Sulfur-doped crystals compared by substitution energy and density of states near the Fermi level

For 16 sulfur-doped crystals, the substitution energy and density of states near the Fermi level were calculated with the unnamed plane-wave code at the r2SCAN+D3(BJ) level and are given in the table.

| crystal | crystal structure | defect | substitution energy (eV) | DOS within 0.4 eV of the Fermi level (states/eV per atom) |
|---|---|---|---|---|
| La2BiO2 | I4/mmm | S-doped, cell of 25 atoms | 4.1 | 0.18 |
| AuSe | C2/m | S-doped, cell of 24 atoms | -0.1 | 0.12 |
| Sb8Se3 | R-3m | S-doped, cell of 33 atoms | 0.0 | 0.15 |
| ZrHfTe2Se2 | P2/m | S-doped, cell of 24 atoms | -1.3 | 0.12 |
| HfTe2 | CdI2 type | S-doped, cell of 27 atoms | -1.2 | 0.18 |
| VO2 | P4_2/mnm | S-doped, cell of 24 atoms | 3.6 | 0.24 |
| Pt5Te2Se8 | C2/m | S-doped, cell of 30 atoms | -0.1 | 0.25 |
| CdSn5O6 | Pmm2 | S-doped, cell of 24 atoms | 2.3 | 0.09 |
| Bi3Se4 | R-3m | S-doped, cell of 28 atoms | -0.1 | 0.35 |
| HfC | rock salt | S-doped, cell of 54 atoms | -1.0 | 0.13 |
| HfTaTeSe3 | Pm | S-doped, cell of 24 atoms | -0.5 | 0.40 |
| Ba2IrO4 | I4/mmm | S-doped, cell of 35 atoms | 2.0 | 0.47 |
| AlP | NiAs type | S-doped, cell of 48 atoms | -1.4 | 0.08 |
| TaSe2 | P-6m2 | S-doped, cell of 36 atoms | -0.5 | 0.64 |
| In3Se4 | R-3m | S-doped, cell of 28 atoms | -0.2 | 0.17 |
| Hf3WSe8 | Pmm2 | S-doped, cell of 24 atoms | -0.5 | 0.32 |

The values show no clear connection between substitution energy and density of states near the Fermi level. The density of states near the Fermi level ranges from 0.08 states/eV per atom for S-doped AlP to 0.64 states/eV per atom for S-doped TaSe2.